The values in this table come from LAK calculations in VASP and cover the volume per atom and band gap of 6 crystals with the zinc-blende structure that contain tellurium.

```json
[
  {"crystal": "MgTe", "volume per atom (Å³)": 34.6, "band gap (eV)": 3.205},
  {"crystal": "BeTe", "volume per atom (Å³)": 23.4, "band gap (eV)": 2.618},
  {"crystal": "ZnTe", "volume per atom (Å³)": 30.2, "band gap (eV)": 1.749},
  {"crystal": "CdTe", "volume per atom (Å³)": 37.5, "band gap (eV)": 1.118},
  {"crystal": "HgTe", "volume per atom (Å³)": 38.0, "band gap (eV)": 0.000},
  {"crystal": "GeTe", "volume per atom (Å³)": 39.6, "band gap (eV)": 0.000}
]
```

In general, the band gap falls as the volume per atom rises, although not in every case. MgTe departs from this tendency: its volume per atom is larger than that of BeTe (34.6 Å³ against 23.4 Å³), yet its band gap is larger (3.205 eV against 2.618 eV). With only one element exchanged down its group, the band gap drops step by step: ZnTe 1.749 eV, CdTe 1.118 eV, HgTe 0.000 eV.